# Table of outward shift of the neighbours and density of states near the Fermi level for point defects in crystals that contain tantalum

Calculations with PBE+D3(BJ) in VASP 6.6.1 gave the outward shift of the neighbours and density of states near the Fermi level shown here for 17 point defects in crystals that contain tantalum.

```
crystal      crystal structure                                              defect  mean outward shift of neighbours (Å)  DOS within 0.4 eV of the Fermi level (states/eV per atom)
TiTaTe4                  P-3m1  Ta-on-Te antisite (next to 3 Ta), cell of 24 atoms                                 -0.33                                                        0.6
TaPt3Se7S                 P3m1    S-on-Se antisite (site 5 of 7), cell of 36 atoms                                 -0.28                                                        0.3
TaSn3Se8                  P2/m   Ta-on-Sn antisite (site 1 of 2), cell of 24 atoms                                 -0.14                                                        0.3
Ti3TaSe8                 P-3m1          Ti vacancy (site 2 of 2), cell of 35 atoms                                 -0.08                                                        0.5
Ta2Mo2Se3S5                 Pm          Se vacancy (site 1 of 3), cell of 23 atoms                                 -0.06                                                        0.5
TaSnSe4                  P-3m1                 Se-on-Sn antisite, cell of 24 atoms                                 -0.04                                                        0.3
TaVSe4                   P-6m2                        Ta vacancy, cell of 23 atoms                                 -0.02                                                        0.5
TaWSe4                   P-6m2                        Ta vacancy, cell of 23 atoms                                 -0.01                                                        0.3
TaWMo2Se8                 P3m1          Se vacancy (site 6 of 8), cell of 35 atoms                                  0.01                                                        0.3
TaWSe3S                   P3m1                  Se-on-S antisite, cell of 24 atoms                                  0.03                                                        0.4
TaMoSe3S                  P3m1                  Se-on-S antisite, cell of 24 atoms                                  0.06                                                        0.4
TaNbSe2S2                P-6m2                        Nb vacancy, cell of 23 atoms                                  0.08                                                        0.6
TaNbSe3S                  P3m1   S-on-Ta antisite (next to 6 Se), cell of 36 atoms                                  0.09                                                        0.6
TaMoSe4                  P-6m2                 Se-on-Ta antisite, cell of 24 atoms                                  0.11                                                        0.2
TaSnS4                    P2/m                        Ta vacancy, cell of 23 atoms                                  0.23                                                        0.3
Ti2TaSnSe8                P2/m          Se vacancy (site 3 of 4), cell of 23 atoms                                  0.27                                                        0.5
TaSeS                     P3m1          Ta vacancy (site 4 of 4), cell of 35 atoms                                  0.49                                                        0.6
```

The outward shift of the neighbours is largest for the Ta vacancy in TaSeS (0.49 Å) and smallest for the Ta-on-Te antisite in TiTaTe4 (-0.33 Å). The data give no consistent trend of outward shift of the neighbours with density of states near the Fermi level.